We calculated the mean nearest-neighbour distance and density of states near the Fermi level of 15 crystals of space group R-3m that contain palladium with PBEsol, using GPAW 26.7.0, and list them in the table.

| crystal | mean nearest-neighbour distance (Å) | DOS within 0.2 eV of the Fermi level (states/eV per atom) |
|---|---|---|
| PdRhO2 | 2.00 | 0.18 |
| CaZrPd4Bi2 | 2.79 | 0.25 |
| ZnAl4Pd | 2.53 | 0.31 |
| MgPd | 2.70 | 0.38 |
| FePdSi4 | 2.31 | 0.40 |
| Pd3Bi2Te2 | 2.73 | 0.40 |
| Pd3Pb2Se2 | 2.60 | 0.44 |
| Pd3Bi2S2 | 2.49 | 0.45 |
| AgPd | 2.79 | 0.48 |
| CuPd | 2.62 | 0.48 |
| PdSn | 2.79 | 0.55 |
| PdRuO2 | 2.02 | 0.73 |
| CoPd | 2.61 | 1.08 |
| NiPd | 2.59 | 1.57 |
| Pd5Pt3 | 2.75 | 2.02 |

Sorting the crystals by density of states near the Fermi level leaves their mean nearest-neighbour distance without any recognisable pattern.